The substitution energy, change in volume per atom and distance to the site's neighbours of tellurium-doped crystals

This table gives calculated substitution energy, change in volume per atom and distance to the site's neighbours for 6 tellurium-doped crystals. The method is SevenNet-0, and the program is SevenNet 0.13.0.

| crystal | crystal structure | defect | substitution energy (eV) | change in volume (%) | mean distance to neighbours (Å) |
|---|---|---|---|---|---|
| Ga3SbAsP | P3m1 | Te-doped, cell of 24 atoms | −0.38 | 0.5 | 2.713 |
| Al4SbAs3 | Pmm2 | Te-doped, cell of 32 atoms | −0.26 | −0.1 | 2.711 |
| GaIn2SbAs2 | P3m1 | Te-doped, cell of 24 atoms | 0.03 | 2.8 | 2.913 |
| PbS | rock salt | Te-doped, cell of 32 atoms | 0.53 | 1.9 | 3.136 |
| Zr5S8 | R-3m | Te-doped, cell of 52 atoms | 1.28 | 1.3 | 2.870 |
| Si3N4 | P31c | Te-doped, cell of 28 atoms | 7.05 | 5.0 | 2.058 |

- In general, the substitution energy is higher where the change in volume per atom is larger, though not in every case.
- Te-doped GaIn2SbAs2 and Te-doped Zr5S8 go against the tendency. With 2.8 % against 1.3 %, the change in volume per atom of Te-doped GaIn2SbAs2 is larger, while its substitution energy, 0.03 eV, is lower than that of Te-doped Zr5S8, 1.28 eV.
- A mean change in volume per atom of 1.1 % holds for the 3 crystals that contain antimony, against 2.7 % for the rest.

All defects are taken as neutral. Their energies are given for atoms exchanged with the pure elements.